Calculations with MACE-MPA-0+D3(BJ), run in MACE, supplied the mean nearest-neighbour distance, formation energy and density of the 9 crystals of space group Pm that contain phosphorus collected in the table below.

| crystal | mean nearest-neighbour distance (Å) | formation energy (eV/atom) | density (g/cm³) |
|---|---|---|---|
| GaIn5As5P | 2.56 | -0.20 | 5.3 |
| ZrTiP2Cl2 | 2.50 | -1.07 | 3.3 |
| AlIn7As2P6 | 2.52 | -0.22 | 4.7 |
| GaIn5P6 | 2.50 | -0.20 | 4.6 |
| GaIn5As3P3 | 2.53 | -0.20 | 5.1 |
| Al2Ga2As3P | 2.41 | -0.41 | 4.2 |
| AlGaIn2AsP3 | 2.44 | -0.28 | 4.4 |
| GaIn5As2P4 | 2.51 | -0.20 | 4.9 |
| AlGaIn3P5 | 2.43 | -0.28 | 4.2 |

Al2Ga2As3P has the smallest mean nearest-neighbour distance in the table (2.41 Å), and GaIn5As5P the largest (2.56 Å). In most cases, the crystals with the larger mean nearest-neighbour distance are also the ones with the higher density. The trend does not always hold. ZrTiP2Cl2 has a larger mean nearest-neighbour distance than Al2Ga2As3P (2.50 Å against 2.41 Å), yet its density is lower: 3.3 g/cm³ compared with 4.2 g/cm³.